# Calculated ionisation energy, minimum direct gap and surface energy of films that contain zinc

Below are the ionisation energy, minimum direct gap and surface energy of 8 films that contain zinc. They were calculated, not measured. The method was LDA, and the program was Quantum ESPRESSO.

\begin{tabular}{lrrrrr}
\hline
crystal & crystal structure & film & ionisation energy (eV) & minimum direct gap (eV) & surface energy (J/m²) \\
\hline
ScZnAlO4(11-20) & R3m & 6.4 Å & 6.381 & 3.281 & 1.40 \\
InGaZnO4(11-20) & R3m & 6.6 Å & 6.609 & 1.795 & 1.28 \\
Li3Zn2SbO6(010) & C2/m & 9.0 Å & 6.048 & 2.616 & 1.20 \\
TiZnMoO6(010) & Cm & 7.3 Å & 7.083 & 2.572 & 0.76 \\
ZnS(10-10) & wurtzite & 16.2 Å & 6.089 & 2.221 & 0.60 \\
ZnCdSe2(11-20) & R3m & 8.1 Å & 5.865 & 1.507 & 0.42 \\
Zn2CdSe3(11-20) & P3m1 & 4.0 Å & 5.917 & 2.112 & 0.39 \\
ZnCd2Hg3Te6(010) & Cm & 6.7 Å & 5.403 & 1.338 & 0.29 \\
\hline
\end{tabular}

Sorted by surface energy, the table starts with ZnCd2Hg3Te6(010) at 0.29 J/m². It ends with ScZnAlO4(11-20) at 1.40 J/m². In most pairs of crystals, the one with the higher surface energy also has the higher ionisation energy. An exception appears with ScZnAlO4(11-20) and TiZnMoO6(010). With 1.40 J/m², ScZnAlO4(11-20) has the higher surface energy, while TiZnMoO6(010) has 0.76 J/m². The ionisation energy of ScZnAlO4(11-20), 6.381 eV, is lower than the 7.083 eV of TiZnMoO6(010). Split the table into the 4 crystals that contain oxygen and the others. The mean surface energy is 1.16 J/m² in the first group. It is 0.42 J/m² in the second.